## Calculated ionisation energy, electron affinity and minimum direct gap of sheets that contain sulfur

The following table gathers 9 sheets that contain sulfur, together with their ionisation energy, electron affinity and minimum direct gap as calculated at the HSEsol level in VASP. The structures entering these calculations come from an earlier relaxation with PBE+D3(BJ).

```json
[
  {"crystal": "In2S3", "form": "single layer", "ionisation energy (eV)": 7.53, "electron affinity (eV)": 5.739, "minimum direct gap (eV)": 1.98},
  {"crystal": "SnS2", "form": "parallel, S over Sn", "ionisation energy (eV)": 7.35, "electron affinity (eV)": 5.283, "minimum direct gap (eV)": 2.33},
  {"crystal": "GaS", "form": "turned 180°, S over S", "ionisation energy (eV)": 6.65, "electron affinity (eV)": 3.716, "minimum direct gap (eV)": 3.26},
  {"crystal": "TaReS4", "form": "single layer", "ionisation energy (eV)": 6.58, "electron affinity (eV)": 4.681, "minimum direct gap (eV)": 2.10},
  {"crystal": "WMoS4", "form": "single layer", "ionisation energy (eV)": 6.27, "electron affinity (eV)": 3.880, "minimum direct gap (eV)": 2.39},
  {"crystal": "MoS2", "form": "turned 180°, S over S", "ionisation energy (eV)": 6.16, "electron affinity (eV)": 4.004, "minimum direct gap (eV)": 2.42},
  {"crystal": "WS2", "form": "single layer", "ionisation energy (eV)": 6.10, "electron affinity (eV)": 3.677, "minimum direct gap (eV)": 2.43},
  {"crystal": "Sb2S3", "form": "2 layers", "ionisation energy (eV)": 5.92, "electron affinity (eV)": 5.114, "minimum direct gap (eV)": 0.81},
  {"crystal": "PtS2", "form": "4 layers", "ionisation energy (eV)": 5.76, "electron affinity (eV)": 4.893, "minimum direct gap (eV)": 1.58}
]
```

As a rule, though not without exceptions, the crystals whose minimum direct gap is larger are those whose electron affinity is smaller. You can see an exception in In2S3 and Sb2S3: In2S3 has the larger minimum direct gap of the two, 1.98 eV compared with 0.81 eV, and still its electron affinity (5.739 eV) is larger than that of Sb2S3 (5.114 eV). The minimum direct gap ranges from 0.81 eV for Sb2S3 up to 3.26 eV for GaS.